The table covers 9 crystals of space group C2. For each one it lists the maximum zone-centre phonon frequency without LO shift, band gap, minimum optical phonon frequency and effective electron mass, as calculated in VASP with PBE.

```
crystal      max. phonon at Γ, no LO shift (cm⁻¹)  band gap (eV)  min. optical phonon at Γ (cm⁻¹)  electron mass (mₑ)
YAlSi2O7                                   960.25            4.8                              104                0.48
LiScAs2O7                                  886.48            3.5                              −37                0.59
Si3CO8                                    1161.90            5.8                               69                0.53
Al2B3Sb5                                   534.96            0.7                               93                0.31
NaCrP2S7                                   563.69            1.2                               29                0.76
Ga6AsP5                                    366.90            1.3                               90                0.09
LiScN2O7                                  1080.33            2.1                             −408                1.28
In2HgAs2Br2                                233.24            1.3                               33                0.29
HfSiGe2O8                                 1021.91            4.2                               38                0.61
```

The highest minimum optical phonon frequency in the table belongs to YAlSi2O7, at 104 cm⁻¹, and the lowest to LiScN2O7, at −408 cm⁻¹. As a rule, the crystals with a higher minimum optical phonon frequency have a smaller effective electron mass, though the rule is not strict. YAlSi2O7 and Ga6AsP5 run against this: YAlSi2O7 has the higher minimum optical phonon frequency (104 cm⁻¹ against 90 cm⁻¹), yet its effective electron mass is larger (0.48 mₑ against 0.09 mₑ). In the table of phonon frequencies, a negative value stands for an imaginary frequency. An imaginary frequency tells us that the structure is not stable in this form.